Every value in the table below is a calculated one: SIESTA was used with vdW-DF-cx to obtain the minimum direct gap and volume per atom of 9 crystals of space group Cmcm.

| crystal | minimum direct gap (eV) | volume per atom (Å³) |
|---|---|---|
| NbCuSe2O7 | 0.229 | 13.07 |
| MgGeO3 | 2.297 | 9.49 |
| NbAgSe2O7 | 1.206 | 13.69 |
| NaNbSe2O7 | 2.397 | 13.76 |
| WO3 | 1.207 | 14.09 |
| PbSe | 0.735 | 28.64 |
| LiNbSe2O7 | 2.369 | 13.24 |
| TaNbO5 | 1.193 | 18.89 |
| NbAuSe2O7 | 0.566 | 13.76 |

At one end of the range is NaNbSe2O7, whose minimum direct gap is largest in the table at 2.397 eV, and at the other end is NbCuSe2O7, whose minimum direct gap is smallest, at 0.229 eV. In this table the volume per atom and the minimum direct gap show no clear relation to each other. The series NbCuSe2O7 0.229 eV, NbAgSe2O7 1.206 eV, NbAuSe2O7 0.566 eV shows no steady group trend: as the element that changes moves down its group, the minimum direct gap goes up at some steps and down at others.